Data on crystals of space group Immm: lattice parameter b and maximum zone-centre phonon frequency without LO shift

The following data cover 10 crystals of space group Immm. Their lattice parameter b and maximum zone-centre phonon frequency without LO shift were calculated with MEAM, using LAMMPS.

```
crystal  b (Å)  max. phonon at Γ, no LO shift (cm⁻¹)
Cu4Pt    3.595                                205.13
Ni2Pd    3.627                                241.84
Fe3Ni2   3.701                                268.63
Ni3Pd2   3.570                                270.43
FeCo4    3.617                                277.14
Co3Cu2   3.600                                277.46
Ni6Pd    3.542                                301.73
Co2Ni5   3.536                                325.86
Co2Ni3   3.541                                327.53
Al6Co    3.811                                384.49
```

The highest maximum zone-centre phonon frequency without LO shift in the table belongs to Al6Co, at 384.49 cm⁻¹, and the lowest to Cu4Pt, at 205.13 cm⁻¹. In this table the maximum zone-centre phonon frequency without LO shift and the lattice parameter b show no clear relation. Of the crystals listed, 5 contain cobalt. Their mean maximum zone-centre phonon frequency without LO shift is 318.50 cm⁻¹, compared with 257.55 cm⁻¹ for the others.